This table gives calculated density and volume per atom for 17 crystals of space group F-43m. The calculations used SevenNet-0+D3(BJ) and were run in SevenNet. No calculation is involved in the mean atomic mass, which is obtained from the formula of each crystal.

```
crystal	density (g/cm³)	volume per atom (Å³)	mean atomic mass (u)
KClO4	2.192	17.49	23.09
MgZnIn4O8	6.172	13.01	48.35
Li6PIO5	3.133	11.39	21.50
Mg4SiSnO8	4.219	10.46	26.57
BaSrTiSnO6	6.116	13.24	48.75
NaSrHfNbO6	5.939	13.37	47.80
MgIn4CdO8	6.286	13.66	51.71
Si5SnN8	4.760	9.25	26.51
Zn4SiSnO8	5.857	10.86	38.31
BaSrZrSnO6	6.111	14.43	53.09
MgZnAl4O8	4.045	9.55	23.26
MgZnRh4O8	6.583	11.34	44.95
MgZnIr4O8	10.139	11.54	70.47
TiSiO4	1.867	20.75	23.32
MgZnCo4O8	5.638	9.54	32.39
CaTaSbO6	6.000	13.49	48.75
Rb2AlGaO4	3.961	17.38	41.45
```

As a rule, though with some exceptions, the mean atomic mass is higher for crystals whose density is higher. Compared with BaSrZrSnO6, MgZnRh4O8 has a higher density (6.583 g/cm³ versus 6.111 g/cm³) but a lower mean atomic mass (44.95 u versus 53.09 u), contrary to the general pattern. Despite heavier atoms, BaSrZrSnO6 is less dense than MgZnRh4O8. Its volume per atom of 14.43 Å³, compared with 11.34 Å³ for MgZnRh4O8, accounts for this, since density is mean atomic mass over volume per atom. A further exception is Si5SnN8, whose density of 4.760 g/cm³ is higher than the 3.961 g/cm³ of Rb2AlGaO4, yet whose mean atomic mass of 26.51 u is lower than that of Rb2AlGaO4 (41.45 u). The lower density of Rb2AlGaO4 compared with Si5SnN8 comes entirely from volume. Each atom of Rb2AlGaO4 occupies 17.38 Å³, against 9.25 Å³ in Si5SnN8, which more than offsets the heavier atoms of Rb2AlGaO4. For the series MgZnCo4O8 5.638 g/cm³, MgZnRh4O8 6.583 g/cm³, MgZnIr4O8 10.139 g/cm³, whose members differ only in one element taken from successive periods of the same group, the density increases at every step. Separating the 6 crystals that contain zinc from the rest gives mean density values of 6.406 g/cm³ and 4.599 g/cm³ respectively.